# Computed maximum atomic spin moment and degree of spin polarisation near the Fermi level for crystals that contain cobalt

Calculated values of the maximum atomic spin moment and degree of spin polarisation near the Fermi level are reported for 14 crystals that contain cobalt. SIESTA was used throughout, with LDA as the method. The crystal structures had been relaxed beforehand with PBE.

<table>
<tr><th>crystal</th><th>max. spin moment of an atom (μB)</th><th>degree of spin polarisation (%)</th></tr>
<tr><td>Ba2CoMoO6 (Fm-3m)</td><td>2.579</td><td>100</td></tr>
<tr><td>CoAgPdPt (Pmmm)</td><td>1.971</td><td>75</td></tr>
<tr><td>Fe4Co3Pd (Cmmm)</td><td>2.780</td><td>73</td></tr>
<tr><td>CoCu2Pt (Cmmm)</td><td>1.750</td><td>71</td></tr>
<tr><td>FeCoPd2 (Pmm2)</td><td>2.917</td><td>69</td></tr>
<tr><td>FeCo2Ni (C2/m)</td><td>2.602</td><td>69</td></tr>
<tr><td>CoNi2Cu (P4mm)</td><td>1.607</td><td>65</td></tr>
<tr><td>CoCuPt2 (Pmmm)</td><td>1.943</td><td>58</td></tr>
<tr><td>Co2NiCu4Pt (P4mm)</td><td>1.626</td><td>54</td></tr>
<tr><td>MnFe2CoNi2 (P2/m)</td><td>3.144</td><td>46</td></tr>
<tr><td>Fe2CoNi2Pt5 (P4mm)</td><td>2.904</td><td>43</td></tr>
<tr><td>Mn3Co3Pt2 (P4mm)</td><td>3.466</td><td>29</td></tr>
<tr><td>Sr2CoWS6 (Fm-3m)</td><td>1.059</td><td>28</td></tr>
<tr><td>CoNiB (Ima2)</td><td>0.157</td><td>16</td></tr>
</table>

No clear relation between the degree of spin polarisation near the Fermi level and the maximum atomic spin moment is apparent in this table. The smallest maximum atomic spin moment is obtained for CoNiB, with 0.157 μB, and the largest for Mn3Co3Pt2, with 3.466 μB. When the crystals are grouped, the 5 that contain iron show a mean maximum atomic spin moment of 2.869 μB, while the remainder show 1.795 μB.